Table of density and volume per atom for crystals of space group Cmmm

The values in this table are density and volume per atom for 9 crystals of space group Cmmm, calculated in SevenNet 0.13.0 at the SevenNet-0 level.

```
crystal  density (g/cm³)  volume per atom (Å³)
TiNb               6.607                17.691
YAl7N8             4.366                 9.266
ZrSnO4             5.839                12.984
KScBr4             2.990                37.364
TiNbO4             4.936                11.482
ZrHf3N4           11.963                11.846
YGa7N8             6.880                10.394
Ta2S5              4.973                24.910
YIn7N8             7.860                13.267
```

KScBr4 has the largest volume per atom, at 37.364 Å³, while YAl7N8 has the smallest, at 9.266 Å³. The density does not say much about the volume per atom here. The two do not follow any clear pattern.

Keep in mind that density is just the mean atomic mass divided by the volume per atom. If the mass is in u and the volume in Å³, a factor of 1.6605 gives g/cm³. The series YAl7N8 9.266 Å³, YGa7N8 10.394 Å³, YIn7N8 13.267 Å³ changes one element down a group, and the volume per atom increases each time. The density is almost identical for TiNbO4 (4.936 g/cm³) and Ta2S5 (4.973 g/cm³), while the volume per atom is quite different: 11.482 Å³ against 24.910 Å³.